Below, 10 point defects in crystals that contain cobalt are listed together with their maximum shift of a host atom, defect formation energy and density of states near the Fermi level. All values were computed in VASP with r2SCAN.

```
crystal    crystal structure                                             defect  max. shift of a host atom (Å)  defect formation energy (eV)  DOS within 0.4 eV of the Fermi level (states/eV per atom)
CoNiSi4               P4/mmm                       Ni vacancy, cell of 23 atoms                          0.053                          2.86                                                       0.22
LiCoAs                P4/nmm                As-on-Co antisite, cell of 24 atoms                          0.345                          1.76                                                       0.54
LaCo2B2               I4/mmm                   O interstitial, cell of 26 atoms                          0.299                         −4.14                                                       0.36
CoMo15                 Pm-3m         Mo vacancy (site 1 of 4), cell of 31 atoms                          0.029                          3.07                                                       0.72
AlCo               CsCl type                       Co vacancy, cell of 31 atoms                          0.064                          1.37                                                       0.36
Al5Co2              P6_3/mmc  Al-on-Co antisite (6-fold site), cell of 28 atoms                          0.115                          4.35                                                       0.31
CoNi3Si8              I4/mmm                Co-on-Si antisite, cell of 24 atoms                          0.106                          0.77                                                       0.26
Zr4Co7Ge6              Im-3m                       Zr vacancy, cell of 33 atoms                          0.159                          3.59                                                       0.51
CaCo2P2               I4/mmm                 P-on-Co antisite, cell of 25 atoms                          0.176                          3.29                                                       0.42
CoNi3             Cu3Au type                   H interstitial, cell of 33 atoms                          0.045                          0.23                                                       1.23
```

No crystal in the table exceeds the density of states near the Fermi level of the H interstitial in CoNi3 (1.23 states/eV per atom), and none falls below that of the Ni vacancy in CoNiSi4 (0.22 states/eV per atom). Neither a rising nor a falling trend of the density of states near the Fermi level with the maximum shift of a host atom can be identified in these data.

Defect energies are for neutral defects, with atoms exchanged with the pure elements.